The mean nearest-neighbour distance and band gap of crystals that contain magnesium from calculations

Below, the table shows the mean nearest-neighbour distance and band gap of 8 crystals that contain magnesium, as we calculate them with MS2 in VASP.

\begin{tabular}{lrrr}
\hline
crystal & structure & mean nearest-neighbour distance (Å) & band gap (eV) \\
\hline
Mg3CdSeS3 & Amm2 & 2.4784 & 2.441 \\
MgZn2O3 & I4/mmm & 2.1150 & 1.630 \\
Mg2Si & antifluorite & 2.7334 & 0.460 \\
MgAl & P4/mmm & 2.9835 & 0.000 \\
MgAl & Imma & 2.9501 & 0.000 \\
Mg3HgTe2Se2 & Pmmm & 2.8214 & 0.000 \\
LiNdMgHg & F-43m & 3.1536 & 0.000 \\
KNdMgHg & F-43m & 3.4632 & 0.000 \\
\hline
\end{tabular}

The mean nearest-neighbour distance ranges from 2.1150 Å for MgZn2O3 up to 3.4632 Å for KNdMgHg. Most crystals follow one pattern here: the larger the band gap, the smaller the mean nearest-neighbour distance. The trend breaks for Mg3CdSeS3 and MgZn2O3. Although the band gap of Mg3CdSeS3 is larger (2.441 eV, compared with 1.630 eV for MgZn2O3), the mean nearest-neighbour distance of Mg3CdSeS3 is larger (2.4784 Å, compared with 2.1150 Å).